**Calculated minimum optical phonon frequency and mean nearest-neighbour distance of crystals that contain oxygen**

The 8 crystals that contain oxygen in the table are listed with their minimum optical phonon frequency and mean nearest-neighbour distance. These were obtained from calculations with CHGNet 0.3.0+D3(BJ) in the chgnet package. The mean atomic mass requires no calculation beyond the formula.

```
crystal     structure  mean atomic mass (u)  min. optical phonon at Γ (cm⁻¹)  mean nearest-neighbour distance (Å)
ScHO2          Cmc2_1                  19.5                            153.5                                 1.54
SiO2           P3_221                  20.0                            114.2                                 1.62
Sc3Al3WO12         R3                  31.1                             85.5                                 1.92
Sc3Ga3WO12         R3                  37.9                            -27.1                                 1.95
Sc3In3WO12         R3                  45.0                             91.3                                 2.03
SnO2           rutile                  50.2                             83.0                                 2.08
Ca2ScSbO6        I4/m                  34.3                           -172.1                                 2.09
Ca2ScNbO6        I4/m                  31.4                           -143.2                                 2.10
```

The minimum optical phonon frequency ranges from -172.1 cm⁻¹ for Ca2ScSbO6 to 153.5 cm⁻¹ for ScHO2. The mean nearest-neighbour distance tends to fall as the minimum optical phonon frequency rises. An exception: Sc3In3WO12, with a higher minimum optical phonon frequency than Sc3Al3WO12 (91.3 cm⁻¹ against 85.5 cm⁻¹), has a mean nearest-neighbour distance of 2.03 Å, which is larger than the 1.92 Å of Sc3Al3WO12. Along Sc3Al3WO12 85.5 cm⁻¹, Sc3Ga3WO12 -27.1 cm⁻¹, Sc3In3WO12 91.3 cm⁻¹, one element is replaced by the next in its group, and the minimum optical phonon frequency rises at some steps and falls at others. A negative entry in the phonon table denotes an imaginary frequency. Its presence shows that the structure is not stable in this form. Whether every crystal listed here can be made is not determined by these calculations, and some are known only as calculated structures.